This entry lists 9 crystals that contain tantalum together with their density of states near the Fermi level and formation energy, which I obtained from r2SCAN calculations in VASP. Mean atomic masses follow from the formulas and are given here only for comparison.

| crystal | structure | mean atomic mass (u) | DOS within 0.2 eV of the Fermi level (states/eV per atom) | formation energy (eV/atom) |
|---|---|---|---|---|
| ZrTaC | P3m1 | 94.73 | 0.93 | -0.67 |
| TaIr2 | P6_422 | 188.46 | 0.89 | -0.44 |
| TiTa2Ru3 | P4/mmm | 118.83 | 0.86 | -0.51 |
| Ta2SiC | Pmmn | 100.50 | 0.47 | -0.33 |
| TaPt2Mo | Pmm2 | 166.77 | 0.44 | -0.53 |
| TiTa2VSi4 | Pmm2 | 71.63 | 0.40 | -0.32 |
| Ti2TaSiC4 | P3m1 | 44.10 | 0.33 | -0.25 |
| HfTaNbC3 | I4mm | 81.40 | 0.30 | -0.88 |
| TiTaAl2C4 | C2/m | 41.35 | 0.30 | -0.27 |

Crystals with a higher mean atomic mass mostly have a higher density of states near the Fermi level as well, though not without exceptions. An exception I find is TaPt2Mo, whose mean atomic mass (166.77 u) is higher than that of ZrTaC (94.73 u) while its density of states near the Fermi level (0.44 states/eV per atom) is lower than that of ZrTaC (0.93 states/eV per atom).